For 6 crystals that contain cobalt, the net spin moment per atom, degree of spin polarisation near the Fermi level and density of states near the Fermi level were calculated with optB88-vdW using SIESTA 5.4.2. The results are given below. The crystal structures had been relaxed beforehand with r2SCAN. The mean atomic mass is not a calculated result but follows from the formula.

```
crystal,structure,net moment per atom (μB),mean atomic mass (u),degree of spin polarisation (%),DOS within 0.2 eV of the Fermi level (states/eV per atom)
CoBiO3,R3m,0.29,63.2,70,0.723
CrCo2Se4,C2/m,0.54,69.4,16,0.505
MnCo2Se4,C2/m,0.65,69.8,22,0.559
FeCo2Se4,C2/m,0.40,69.9,27,0.717
Fe2CoSn,F-43m,1.36,72.3,28,0.725
CoPt3,Cu3Au type,0.70,161.0,42,1.484
```

The largest net spin moment per atom in the table belongs to Fe2CoSn, at 1.36 μB. The smallest net spin moment per atom belongs to CoBiO3, at 0.29 μB. Crystals with a larger net spin moment per atom tend to have a higher mean atomic mass. CrCo2Se4 and FeCo2Se4 run against this tendency: CrCo2Se4 has the larger net spin moment per atom (0.54 μB against 0.40 μB), yet its mean atomic mass is lower (69.4 u against 69.9 u).